**Point defects in crystals that contain molybdenum: calculated substitution energy and distance to the site's neighbours**

For 13 point defects in crystals that contain molybdenum, we calculated the substitution energy and distance to the site's neighbours with PBEsol, using the unnamed code. The results are collected in the table below.

| crystal | crystal structure | defect | substitution energy (eV) | mean distance to neighbours (Å) |
|---|---|---|---|---|
| MoSi5C6 | Cm | N-doped, cell of 36 atoms | -2.11 | 1.915 |
| WMoO4 | – | Nb-doped, sheet, cell of 36 atoms | -1.26 | 2.069 |
| W4Mo | R-3m | Nb-doped, cell of 35 atoms | -0.31 | 2.744 |
| W2MoSi6 | C222 | V-doped, cell of 36 atoms | -0.27 | 2.573 |
| MoSi2 | P6_222 | Nb-doped, cell of 27 atoms | -0.18 | 2.630 |
| TiAl4Mo | C2/m | V-doped, cell of 24 atoms | 0.04 | 2.782 |
| HfMoAs2 | Imm2 | Se-doped, cell of 36 atoms | 0.05 | 2.629 |
| MoAs | P6_3/mmc | W-doped, cell of 32 atoms | 0.72 | 2.544 |
| CsLiMoO4 | F-43m | Mg-doped, cell of 28 atoms | 0.90 | 1.917 |
| Mo3Ge | Pm-3n | In-doped, cell of 32 atoms | 1.37 | 2.806 |
| Nb2W2MoS10 | – | Sb-doped, sheet, cell of 30 atoms | 2.36 | 2.848 |
| MoN | P6_3mc | In-doped, cell of 32 atoms | 3.95 | 2.293 |
| MoO3 | P2_1/c | Ir-doped, cell of 32 atoms | 6.38 | 1.865 |

- Among these crystals, Sb-doped Nb2W2MoS10 has the largest distance to the site's neighbours, 2.848 Å, and Ir-doped MoO3 the smallest, 1.865 Å.
- The data give no clear sign that the distance to the site's neighbours depends on the substitution energy.
- Taking only the 3 crystals that contain oxygen, the mean distance to the site's neighbours comes to 1.950 Å. Over all other entries it is 2.576 Å.